**Status of the distance to the site's neighbours and change in volume per atom calculations for point defects in crystals that contain aluminium**

This report covers 14 point defects in crystals that contain aluminium. For each of them I calculated the distance to the site's neighbours and change in volume per atom with MACE-MPA-0+D3(BJ) in MACE, and the table gives the values.

| crystal | crystal structure | defect | mean distance to neighbours (Å) | change in volume (%) |
|---|---|---|---|---|
| AlIn2SbAs2 | Imm2 | 25% Te | 2.81 | 4.1 |
| AlAgS2 | P3m1 | Pb-doped, cell of 36 atoms | 2.73 | 3.1 |
| MnAlFe2 | Immm | Pb-doped, +0.75% biaxial strain in the (100) plane, cell of 32 atoms | 2.57 | 1.7 |
| Al7As5P2 | R3m | Mg-doped, cell of 56 atoms | 2.55 | 0.8 |
| Al2SbAs | Pmn2_1 | Si-doped, cell of 32 atoms | 2.42 | 0.3 |
| Al4Sb2AsP | Pm | Si-doped, cell of 32 atoms | 2.42 | -1.3 |
| YAl2InN4 | P3m1 | 6.25% O, +3% biaxial strain in the (0001) plane | 2.23 | 0.3 |
| YAlGaN3 | Cm | 16.7% Zr | 2.14 | -1.0 |
| AlGaIn2O6 | R3 | Zn-doped, cell of 40 atoms | 2.12 | 1.8 |
| Li2AlGaO4 | C222_1 | Sn-doped, cell of 32 atoms | 2.00 | 2.4 |
| MgAl2O4 | R3m | 12.5% Ge | 1.98 | 1.9 |
| ScAlO3 | R3c | 12.5% Co | 1.94 | 0.6 |
| LaYAl2O6 | R32 | Si-doped, cell of 40 atoms | 1.81 | -1.1 |
| AlBN2 | C222 | 12.5% Si, +3% biaxial strain in the (110) plane | 1.76 | 1.9 |

In this table, the change in volume per atom and the distance to the site's neighbours show no clear connection. Among the crystals that contain yttrium, 3 in all, the change in volume per atom averages -0.6 %, against 1.6 % for the others.